Films that contain indium: ionisation energy, band gap and electron affinity

Below are ionisation energy, band gap and electron affinity of 10 films that contain indium. All values come from PBE calculations in GPAW.

```
crystal	crystal structure	film	ionisation energy (eV)	band gap (eV)	electron affinity (eV)
AlInO3(100)	C2/m	12.8 Å	6.631	2.410	4.221
Al2InP3(100)	Cmc2_1	17.9 Å	5.628	1.696	3.931
Sc2AlInN4(11-20)	P3m1	6.9 Å	4.453	1.535	2.918
In2O3(10-11)	R-3c	4.6 Å	5.860	1.060	4.800
InAlN2(110)	I-42d	6.7 Å	5.220	0.917	4.303
ZnIn2Se4(101)	I-42m	15.7 Å	5.756	0.885	4.872
In5SbAs2P2(100)	Imm2	6.6 Å	4.980	0.591	4.389
AlGaInAs3(11-20)	P3m1	6.3 Å	5.118	0.463	4.655
ScInN2(11-20)	R-3m	9.9 Å	4.260	0.400	3.860
InBi(110)	zinc blende	9.7 Å	4.164	0.194	3.970
```

The band gap is largest for AlInO3(100), at 2.410 eV, and smallest for InBi(110), at 0.194 eV. Crystals with a higher ionisation energy mostly have a larger band gap. Against this tendency, ZnIn2Se4(101) has a higher ionisation energy than Sc2AlInN4(11-20) (5.756 eV against 4.453 eV) and still a smaller band gap (0.885 eV against 1.535 eV). Of the crystals listed, 5 contain aluminium. Their mean band gap is 1.404 eV, compared with 0.626 eV for the others.